For 14 crystals of space group Pnma, we calculated the effective hole masses with r2SCAN+D3(BJ), using the unnamed code. The results are collected in the table that follows. One column is different in kind: the mean atomic mass is simply worked out from the formula of each crystal.

| crystal | hole mass (mₑ) | mean atomic mass (u) |
|---|---|---|
| CS2 | 1.60 | 25.4 |
| In2Se3 | 0.70 | 93.3 |
| BiSeBr | 0.88 | 122.6 |
| CO2 | 3.68 | 14.7 |
| LaF3 | 1.43 | 49.0 |
| SeC2S2N2 | 2.27 | 27.9 |
| MoTeSe | 1.21 | 100.8 |
| H4CN2O | 2.87 | 7.5 |
| Te2C | 0.62 | 89.1 |
| Se2C | 1.15 | 56.7 |
| BiTeBr | 1.57 | 138.8 |
| BiBrO | 1.05 | 101.6 |
| H9C14I | 3.44 | 12.7 |
| H4SeCN2 | 1.12 | 15.4 |

- Crystals with a higher mean atomic mass tend to have a smaller effective hole mass.
- Compare BiTeBr and Te2C: the mean atomic mass is higher for BiTeBr (138.8 u, against 89.1 u), while the effective hole mass is larger (1.57 mₑ, against 0.62 mₑ).
- The largest effective hole mass belongs to CO2 (3.68 mₑ), while Te2C has the smallest (0.62 mₑ).
- Of the crystals in the table, 3 contain oxygen. Their mean effective hole mass is 2.53 mₑ, against 1.45 mₑ for the others.